**Results for crystals of space group P-31m: lattice parameter a and density**

Calculations with LDA in SIESTA 5.4.2 give the lattice parameter a and density of 8 crystals of space group P-31m, collected in the table.

```
crystal   a (Å)  density (g/cm³)
Cr2N       4.69            7.107
Zr2HfSe6   6.43            6.453
ZrHf2Se6   6.37            7.323
W2Si       5.74           12.804
V2N        4.83            6.394
W2C        5.18           17.253
GeSn2Se6   6.55            5.994
SrRu2O6    5.23            5.488
```

The lattice parameter a and the density show no clear relation in this table.